For 21 crystals that contain arsenic, formation energy and mean nearest-neighbour distance were calculated with r2SCAN, using VASP 6.6.1. The results are collected below. Mean atomic masses are taken from the formulas, not from the calculations.

```
crystal,structure,formation energy (eV/atom),mean atomic mass (u),mean nearest-neighbour distance (Å)
Ga2InBi2As,Cm,-0.1265,124.52,2.60
Ba6BiAsN2,Fm-3m,-0.9772,113.59,2.97
In5SbAs4,I-4m2,-0.3484,99.55,2.67
Ga5Sb4As,Cm,-0.2612,91.06,2.58
SrPd2As2,I4/mmm,-0.8470,90.06,2.72
Ga4BiAs3,Pmm2,-0.3083,89.08,2.49
Au6AsPO8,P23,-0.4863,88.48,1.90
Ga3In2SbAs4,I-4m2,-0.3436,86.03,2.55
Zn3Sn3As4,P-42m,0.1716,85.20,2.66
GaIn4BAs6,Cm,-0.2009,82.45,2.43
Ga2InSbAsP,Pmm2,-0.3177,80.32,2.48
MgZnSn2As4,Aem2,-0.3106,78.35,2.51
In5AsP3N,R3m,-0.1992,75.60,2.45
AlSbAs2,Pmn2_1,-0.2293,74.65,2.50
Ga3As2P,Cm,-0.4727,65.00,2.40
Ga3As2P,Imm2,-0.4751,65.00,2.39
GaBAs2,P-4m2,-0.0891,57.59,2.22
Ga3AsN2,Cmc2_1,-0.4234,52.02,2.05
Al5As3P2,Imm2,-0.6738,42.16,2.40
Li2BiAsO6,P4/m,-1.2783,39.38,1.97
Cu6AsPO8,P23,-0.9799,38.45,1.82
```

The mean nearest-neighbour distance ranges from 1.82 Å for Cu6AsPO8 to 2.97 Å for Ba6BiAsN2. Most crystals with a higher mean atomic mass also have a larger mean nearest-neighbour distance, with some exceptions. The trend does not always hold. Au6AsPO8 has a higher mean atomic mass than AlSbAs2 (88.48 u against 74.65 u), yet its mean nearest-neighbour distance is smaller: 1.90 Å compared with 2.50 Å. Ga4BiAs3 and Au6AsPO8 nearly match in mean atomic mass (89.08 u and 88.48 u), whereas their mean nearest-neighbour distances stand clearly apart at 2.49 Å and 1.90 Å.